This table covers 6 films that contain titanium. The surface energy, work function and mean nearest-neighbour distance shown for each were calculated with revPBE, with SIESTA 5.4.2 as the code.

```
crystal          crystal structure    film  surface energy (J/m²)  work function (eV)  mean nearest-neighbour distance (Å)
Ti2N(001)                   rutile   4.5 Å                   2.57                 2.7                               1.9771
TiN(110)                 rock salt   5.9 Å                   2.66                 2.8                               2.0265
TiZn2Ni2Au(110)               P4mm   4.2 Å                   1.55                 3.7                               2.4925
TiVSi4(010)                   Amm2   5.2 Å                   1.84                 4.2                               2.4936
TiSi(010)                     Cmmm  10.3 Å                   1.11                 3.3                               2.6485
TiMo(010)                     Cmmm  11.6 Å                   2.18                 4.0                               2.7007
```

- As a rule of thumb for this table, the larger the work function, the larger the mean nearest-neighbour distance, although the trend is not strict.
- The trend does not hold for TiZn2Ni2Au(110) and TiSi(010). The work function is 3.7 eV for TiZn2Ni2Au(110) and 3.3 eV for TiSi(010), while the mean nearest-neighbour distance is 2.4925 Å for TiZn2Ni2Au(110), which is smaller than the 2.6485 Å of TiSi(010).
- Of all the crystals listed, TiVSi4(010) has the largest work function at 4.2 eV, while Ti2N(001) has the smallest at 2.7 eV.